Listed below are 10 crystals of three elements with their longitudinal speed of sound and c-axis phonon-limited electron mobility at 300 K, as computed with PBEsol in Quantum ESPRESSO 7.5. For the mobility, the bands were fitted to HSE06 in VASP, and the electron–phonon couplings come from a GGA in Quantum ESPRESSO.

| crystal | structure | longitudinal speed of sound (km/s) | c-axis phonon-limited electron mobility at 300 K (cm²/(V s)) |
|---|---|---|---|
| Ga2InN3 | P3m1 | 6.47 | 2233.36 |
| ZnSiN2 | R3m | 8.02 | 498.26 |
| B3BiAs2 | P3m1 | 5.93 | 531.66 |
| GaInN2 | R3m | 6.14 | 2796.94 |
| Zn2SeS | P3m1 | 4.82 | 506.24 |
| TiSi2C3 | I-4m2 | 9.44 | 7.61 |
| AlBN2 | P-4m2 | 12.21 | 434.77 |
| GaInP2 | R3m | 5.31 | 1770.56 |
| AlBAs2 | R3m | 6.30 | 449.72 |
| Sc2AlN3 | I4/mmm | 10.18 | 75.23 |

- Crystals with a higher c-axis phonon-limited electron mobility at 300 K generally have a lower longitudinal speed of sound.
- Ga2InN3 departs from this tendency: its c-axis phonon-limited electron mobility at 300 K is higher than that of Zn2SeS (2233.36 cm²/(V s) against 506.24 cm²/(V s)), yet its longitudinal speed of sound is higher (6.47 km/s against 4.82 km/s).
- In addition, GaInN2 has a higher c-axis phonon-limited electron mobility at 300 K than GaInP2 (2796.94 cm²/(V s) and 1770.56 cm²/(V s), respectively) but a higher longitudinal speed of sound (6.14 km/s and 5.31 km/s, respectively), which constitutes a further exception.
- Averaged over the 3 crystals that contain aluminium, the longitudinal speed of sound is 9.56 km/s. Over the other crystals it is 6.59 km/s.